### Crystals that contain oxygen: maximum atomic spin moments

The table below lists the maximum atomic spin moments of 9 crystals that contain oxygen, as calculated with AM05+U in VASP. Structural relaxation was carried out beforehand, with PBE. Of the quantities listed, only the mean atomic mass is obtained from the formula rather than from the calculations.

| crystal | structure | max. spin moment of an atom (μB) | mean atomic mass (u) |
|---|---|---|---|
| MnFeC2O6 | R-3 | 4.67 | 23.08 |
| CaFePbBiO6 | F-43m | 3.53 | 60.81 |
| CoNi2TeO6 | R3 | 2.74 | 39.99 |
| CoNi2WO6 | R3 | 2.72 | 45.62 |
| Co2SiO4 | spinel | 2.70 | 29.99 |
| Li8V2SbAsO12 | C2 | 1.89 | 22.75 |
| V3MoO8 | Cm | 1.57 | 31.40 |
| Sr3Ru2O7 | I4/mmm | 1.28 | 48.08 |
| KLaV2O6 | P4/mmm | 1.14 | 37.59 |

Sorting the crystals by mean atomic mass gives no recognizable order in the maximum atomic spin moment. Averaged over the 3 crystals that contain vanadium, the maximum atomic spin moment is 1.53 μB. For the remaining crystals the mean is 2.94 μB.

Calculations such as these say nothing about whether each crystal can be made, and some of the crystals exist only on paper.